**Computed density of states near the Fermi level, degree of spin polarisation near the Fermi level and maximum atomic spin moment across crystals of space group P6/mmm**

Calculations with LDA in FLEUR gave the density of states near the Fermi level, degree of spin polarisation near the Fermi level and maximum atomic spin moment of 10 crystals of space group P6/mmm, which are listed here. All structures were relaxed with PBEsol before these calculations.

| crystal | DOS within 0.2 eV of the Fermi level (states/eV per atom) | degree of spin polarisation (%) | max. spin moment of an atom (μB) |
|---|---|---|---|
| NiPd | 1.8 | 37.18 | 0.616 |
| ErGa2 | 4.6 | 89.46 | 2.415 |
| FeB2 | 0.7 | 33.62 | 0.472 |
| FePb | 1.0 | 21.18 | 2.064 |
| NdIr3B2 | 1.9 | 91.65 | 3.259 |
| ScCo5 | 1.8 | 54.51 | 1.308 |
| CrB2 | 0.9 | 32.55 | 0.276 |
| MnB2 | 0.3 | 2.35 | 1.641 |
| ErP2 | 4.4 | 90.49 | 2.357 |
| FeGe | 0.9 | 63.31 | 1.208 |

As a rule, though with exceptions, the crystals with a higher density of states near the Fermi level also have a higher degree of spin polarisation near the Fermi level. The tendency does not hold for NiPd and FeGe. Although NiPd has the higher density of states near the Fermi level, 1.8 states/eV per atom compared with 0.9 states/eV per atom, its degree of spin polarisation near the Fermi level of 37.18 % is lower than the 63.31 % of FeGe. The density of states near the Fermi level ranges from 0.3 states/eV per atom for MnB2 to 4.6 states/eV per atom for ErGa2.